### Maximum zone-centre phonon frequency without LO shift and mean nearest-neighbour distance of crystals that contain fluorine

For 12 crystals that contain fluorine, maximum zone-centre phonon frequency without LO shift and mean nearest-neighbour distance were calculated with PBEsol, using VASP. The results are collected below. The mean atomic masses were not computed but derived from the formulas.

```json
[
  {"crystal": "CsF", "structure": "CsCl type", "max. phonon at Γ, no LO shift (cm⁻¹)": 85.83, "mean atomic mass (u)": 75.95, "mean nearest-neighbour distance (Å)": 3.11},
  {"crystal": "Cu2ClF", "structure": "P4/mmm", "max. phonon at Γ, no LO shift (cm⁻¹)": 328.04, "mean atomic mass (u)": 45.38, "mean nearest-neighbour distance (Å)": 2.23},
  {"crystal": "CsBiF4", "structure": "R-3m", "max. phonon at Γ, no LO shift (cm⁻¹)": 426.05, "mean atomic mass (u)": 69.65, "mean nearest-neighbour distance (Å)": 2.42},
  {"crystal": "LiCuBrF", "structure": "P3m1", "max. phonon at Γ, no LO shift (cm⁻¹)": 514.72, "mean atomic mass (u)": 42.35, "mean nearest-neighbour distance (Å)": 2.07},
  {"crystal": "K2SnF6", "structure": "Fm-3m", "max. phonon at Γ, no LO shift (cm⁻¹)": 552.32, "mean atomic mass (u)": 34.54, "mean nearest-neighbour distance (Å)": 2.21},
  {"crystal": "NaBrF6", "structure": "R-3", "max. phonon at Γ, no LO shift (cm⁻¹)": 559.09, "mean atomic mass (u)": 27.11, "mean nearest-neighbour distance (Å)": 1.99},
  {"crystal": "CaPbF6", "structure": "Fm-3m", "max. phonon at Γ, no LO shift (cm⁻¹)": 564.04, "mean atomic mass (u)": 45.16, "mean nearest-neighbour distance (Å)": 2.10},
  {"crystal": "Cs2GeF6", "structure": "Fm-3m", "max. phonon at Γ, no LO shift (cm⁻¹)": 570.15, "mean atomic mass (u)": 50.27, "mean nearest-neighbour distance (Å)": 2.12},
  {"crystal": "CaLiAlF6", "structure": "P312", "max. phonon at Γ, no LO shift (cm⁻¹)": 577.86, "mean atomic mass (u)": 20.89, "mean nearest-neighbour distance (Å)": 1.89},
  {"crystal": "AlAuF4", "structure": "Cmmm", "max. phonon at Γ, no LO shift (cm⁻¹)": 619.00, "mean atomic mass (u)": 49.99, "mean nearest-neighbour distance (Å)": 1.91},
  {"crystal": "CaHF", "structure": "half-Heusler", "max. phonon at Γ, no LO shift (cm⁻¹)": 898.63, "mean atomic mass (u)": 20.03, "mean nearest-neighbour distance (Å)": 2.34},
  {"crystal": "KHF2", "structure": "I4/mcm", "max. phonon at Γ, no LO shift (cm⁻¹)": 1643.97, "mean atomic mass (u)": 19.53, "mean nearest-neighbour distance (Å)": 1.55}
]
```

At 1643.97 cm⁻¹, the maximum zone-centre phonon frequency without LO shift of KHF2 is the highest in the table. At 85.83 cm⁻¹, that of CsF is the lowest. Crystals with higher maximum zone-centre phonon frequencies without LO shift mostly have lower mean atomic masses. Compare Cs2GeF6 and LiCuBrF. With 570.15 cm⁻¹, the maximum zone-centre phonon frequency without LO shift of Cs2GeF6 is higher than the 514.72 cm⁻¹ of LiCuBrF, yet its mean atomic mass, 50.27 u, is higher than 42.35 u. Cs2GeF6 and CaLiAlF6 nearly match in maximum zone-centre phonon frequency without LO shift (570.15 cm⁻¹ and 577.86 cm⁻¹), whereas their mean atomic masses stand clearly apart at 50.27 u and 20.89 u. A mean maximum zone-centre phonon frequency without LO shift of 360.68 cm⁻¹ holds for the 3 crystals that contain caesium. The rest average 695.30 cm⁻¹.